**Calculated band gap, electron affinity and ionisation energy of sheets that contain sulfur**

Below are 9 sheets that contain sulfur. For each one, GPAW calculations at the LDA level give the band gap, electron affinity and ionisation energy shown. A separate r2SCAN+rVV10 relaxation fixed the crystal structures before this step.

| crystal | form | band gap (eV) | electron affinity (eV) | ionisation energy (eV) |
|---|---|---|---|---|
| Hf2TiS6 | 2 layers | 0.58 | 5.773 | 6.35 |
| Sc2Ge2S5 | 2 layers | 0.91 | 5.353 | 6.26 |
| SnPS3 | 3 layers | 1.46 | 4.453 | 5.91 |
| MgSnP2S6 | single layer | 1.85 | 3.995 | 5.84 |
| PdS2 | single layer | 1.10 | 4.678 | 5.78 |
| CoSbS3 | single layer | 0.29 | 5.084 | 5.37 |
| WS2 | 5 layers | 1.05 | 4.314 | 5.37 |
| W2Te3S | single layer | 1.10 | 3.960 | 5.06 |
| GeSnSeS | 2 layers | 0.87 | 4.187 | 5.05 |

As the electron affinity rises, the ionisation energy tends to rise too. Compare CoSbS3 and MgSnP2S6: the electron affinity is 5.084 eV for CoSbS3 and 3.995 eV for MgSnP2S6, while the ionisation energy is 5.37 eV and 5.84 eV. So CoSbS3 has the larger electron affinity but a lower ionisation energy. The ionisation energy is highest for Hf2TiS6, at 6.35 eV, and lowest for GeSnSeS, at 5.05 eV.